Crystals that contain bromine: computed minimum direct gaps

We calculated the minimum direct gaps of 10 crystals that contain bromine. The method was rSCAN, and the program was GPAW. The results are in the table. The geometries came from an earlier relaxation with PBE. The mean atomic mass came from the formula alone, not from the calculations.

```
crystal,structure,minimum direct gap (eV),mean atomic mass (u)
Tl3Br2Cl,P-6m2,2.43,134.7
Tl2BrCl,P4mm,2.38,131.0
MgPb2Br6,P-3m1,3.29,102.0
Cs2BrCl,P4mm,5.10,95.3
NaSnIBr2,P4/mmm,0.33,85.7
CsRb3Br2Cl2,I4/mmm,4.97,77.5
CsRb3H2Br2,I4/mmm,3.32,68.9
NaSnBr2Cl,P4/mmm,0.65,67.4
Na2CuBr2Cl,P3m1,1.84,50.8
K2BrCl,P4mm,4.90,48.4
```

We looked for a link between minimum direct gap and mean atomic mass. The table showed none that was clear. Of all the crystals, Cs2BrCl reached the largest minimum direct gap: 5.10 eV. NaSnIBr2 had the smallest minimum direct gap: 0.33 eV.